The table lists density of states near the Fermi level and minimum optical phonon frequency for 14 crystals of two elements, calculated with LDA in SIESTA 5.4.2.

| crystal | structure | DOS within 0.2 eV of the Fermi level (states/eV per atom) | min. optical phonon at Γ (cm⁻¹) |
|---|---|---|---|
| Ge3Sn | P-4m2 | 0.04 | 59.77 |
| BaGe | Cmcm | 0.32 | 70.89 |
| TiPd | Pmma | 1.17 | 76.16 |
| Zr3Tl | Pm-3n | 0.96 | 76.19 |
| AlAu | Fd-3m | 0.52 | 81.49 |
| PtMo | Pmma | 0.73 | 94.07 |
| In3Ir2 | P-3m1 | 0.58 | 97.17 |
| Hf2Ag | I4/mmm | 0.41 | 119.36 |
| AlW3 | Pm-3n | 0.41 | 121.89 |
| Al3Cu2 | P-3m1 | 0.25 | 134.84 |
| LiCd | Fd-3m | 0.31 | 139.77 |
| Zn2Si | antifluorite | 0.20 | 155.22 |
| TiCu | P4/nmm | 0.58 | 193.82 |
| TiAl2 | fluorite | 0.65 | 242.69 |

Minimum optical phonon frequency ranges from 59.77 cm⁻¹ for Ge3Sn to 242.69 cm⁻¹ for TiAl2. No clear relation between minimum optical phonon frequency and density of states near the Fermi level is seen in this table. Of the crystals in the table, 3 contain titanium. Their mean minimum optical phonon frequency is 170.89 cm⁻¹, compared with 104.61 cm⁻¹ for the others.